Table of lattice parameter b, lattice parameter a and density for crystals of space group P2_1 that contain platinum

For 10 crystals of space group P2_1 that contain platinum, we calculated the lattice parameter b, lattice parameter a and density with PBEsol in VASP 6.6.1, and the results are listed in the table.

| crystal | b (Å) | a (Å) | density (g/cm³) |
|---|---|---|---|
| Al2CoPt | 4.75 | 4.713 | 9.7 |
| MgAlPt2 | 4.94 | 4.910 | 12.1 |
| Pt2SiGe | 4.63 | 4.914 | 13.2 |
| NiPtSiGe | 4.55 | 4.918 | 10.6 |
| TiPtSiGe | 6.25 | 5.528 | 9.1 |
| Pt2SbN3 | 4.99 | 5.850 | 10.6 |
| Pt2Sb2PCl | 6.12 | 6.284 | 9.6 |
| Pt2Bi3P | 6.47 | 6.487 | 12.8 |
| Pt2Bi3As | 6.54 | 6.550 | 12.9 |
| Pt2Bi3Sb | 6.66 | 6.656 | 12.8 |

- The largest lattice parameter a in the table belongs to Pt2Bi3Sb, at 6.656 Å, and the smallest to Al2CoPt, at 4.713 Å.
- On the whole, lattice parameter b and lattice parameter a move in the same direction here. Crystals with a larger lattice parameter b mostly show a larger lattice parameter a.
- A counterexample is Al2CoPt, which has a larger lattice parameter b than NiPtSiGe (4.75 Å against 4.55 Å) and still a lattice parameter a that is smaller (4.713 Å against 4.918 Å).
- Going down a group changes one element at a time in Pt2Bi3P 6.487 Å, Pt2Bi3As 6.550 Å, Pt2Bi3Sb 6.656 Å, and the lattice parameter a increases at every step.